Calculations with SCAN+rVV10, carried out in VASP 6.6.1, provided the density and band gap of the 7 crystals of space group I-4 given in the table.

| crystal | density (g/cm³) | band gap (eV) |
|---|---|---|
| InAu2BSe4 | 7.72 | 0.000 |
| InAgAuBSe4 | 6.82 | 0.363 |
| SrCaTiPtO6 | 6.64 | 1.404 |
| InAg2BSe4 | 5.93 | 0.879 |
| SiSnPb2P4 | 5.78 | 0.195 |
| HfSi5N8 | 4.94 | 3.945 |
| Li2CuPS4 | 2.70 | 2.459 |

- The densities and band gaps in the table are broadly anticorrelated: crystals with a higher density mostly show a smaller band gap.
- Counter to this tendency, the band gap of SrCaTiPtO6 (1.404 eV) is larger than that of SiSnPb2P4 (0.195 eV), even though the density of SrCaTiPtO6 is higher (6.64 g/cm³ vs 5.78 g/cm³).
- The mean density amounts to 6.82 g/cm³ for the 3 crystals that contain indium and to 5.02 g/cm³ for all other crystals in the table.